The volume per atom and density of 10 crystals that contain silicon were computed with PBE in VASP. The table collects the results. The mean atomic mass needs no calculation. It follows from the formula. Densities from PBE are usually slightly too low, because the volumes it gives are slightly larger than measured.

```
crystal      structure  mean atomic mass (u)  volume per atom (Å³)  density (g/cm³)
Zn5Ag2SiTe8       Imm2                    99                 30.63              5.4
Al3Si2I         P4/mmm                    44                 27.68              2.6
Si2I            P4/nmm                    61                 24.63              4.1
Si6Sn            F-43m                    41                 22.22              3.1
Zr3Si2            R-3m                    66                 21.07              5.2
Ti7Si            Fm-3m                    45                 16.43              4.6
Ni3PtSi4          P4mm                    60                 12.61              8.0
SiC2F           P6/mmm                    18                 10.34              2.9
SiC               Cmcm                    20                 10.12              3.3
SiB          rock salt                    19                 10.09              3.2
```

The volume per atom ranges from 10.09 Å³ for SiB to 30.63 Å³ for Zn5Ag2SiTe8. Crystals with a higher mean atomic mass mostly have a larger volume per atom as well. Zr3Si2 and Al3Si2I go against this tendency. The mean atomic mass of Zr3Si2 is higher (66 u against 44 u), yet its volume per atom is smaller (21.07 Å³ against 27.68 Å³).